# Calculated density of states near the Fermi level and Fermi velocity of crystals of space group P4/mmm

This table collects the density of states near the Fermi level and Fermi velocity of 15 crystals of space group P4/mmm. The values come from SCAN calculations carried out in GPAW. The geometries come from an earlier relaxation with PBEsol. The mean atomic mass is not a computed result. It follows from the chemical formula.

\begin{tabular}{lrrr}
\hline
crystal & mean atomic mass (u) & DOS within 0.2 eV of the Fermi level (states/eV per atom) & mean Fermi velocity (×10⁵ m/s) \\
\hline
ZrVC2 & 41.5 & 0.5 & 4.32 \\
TiMoN2 & 43.0 & 0.5 & 5.49 \\
TiCu & 55.7 & 1.1 & 4.06 \\
Ti2AlRu & 55.9 & 0.9 & 2.44 \\
RuMoN2 & 56.3 & 0.9 & 3.18 \\
Fe2CoPd & 69.3 & 0.4 & 5.17 \\
CoPd & 82.7 & 0.8 & 4.37 \\
CoAg & 83.4 & 0.4 & 6.20 \\
AlCo2Ir & 84.3 & 0.8 & 3.32 \\
Ga2FeAu & 98.1 & 0.4 & 4.76 \\
TeSe & 103.3 & 0.6 & 13.22 \\
NaBi & 116.0 & 0.4 & 10.77 \\
CoPt & 127.0 & 0.7 & 4.69 \\
CuAu & 130.3 & 0.3 & 10.00 \\
TaAu & 189.0 & 0.6 & 7.12 \\
\hline
\end{tabular}

The density of states near the Fermi level and the Fermi velocity broadly move in opposite directions across the table. Compare TeSe and Fe2CoPd. The density of states near the Fermi level is higher for TeSe (0.6 states/eV per atom) than for Fe2CoPd (0.4 states/eV per atom), while the Fermi velocity is higher for TeSe (13.22 ×10⁵ m/s) than for Fe2CoPd (5.17 ×10⁵ m/s). The Fermi velocity ranges from 2.44 ×10⁵ m/s for Ti2AlRu to 13.22 ×10⁵ m/s for TeSe.